The transverse speed of sound, longitudinal speed of sound and Poisson's ratio of 6 crystals of space group P-6m2 that contain carbon follow. They were calculated with VASP, using PBE. Mean atomic mass comes from the chemical formula alone, not from the calculations.

| crystal | mean atomic mass (u) | transverse speed of sound (km/s) | longitudinal speed of sound (km/s) | Poisson's ratio |
|---|---|---|---|---|
| Ta2SeC | 113.22 | 3.286 | 5.58 | 0.235 |
| ZrWC2 | 74.77 | 3.720 | 6.73 | 0.280 |
| TaNbC2 | 74.47 | 3.315 | 6.41 | 0.317 |
| HfNbC2 | 73.85 | 3.788 | 6.67 | 0.262 |
| Nb2MoCN2 | 53.63 | 4.840 | 8.31 | 0.244 |
| TiNbAlC | 44.94 | 4.685 | 7.73 | 0.210 |

Nb2MoCN2 has the highest longitudinal speed of sound in the table, 8.31 km/s. Ta2SeC has the lowest longitudinal speed of sound, 5.58 km/s. There is a positive tendency. Where the longitudinal speed of sound is higher, the transverse speed of sound is mostly higher too. An exception: ZrWC2 has a higher longitudinal speed of sound than HfNbC2 (6.73 km/s against 6.67 km/s). Its transverse speed of sound is lower all the same (3.720 km/s against 3.788 km/s).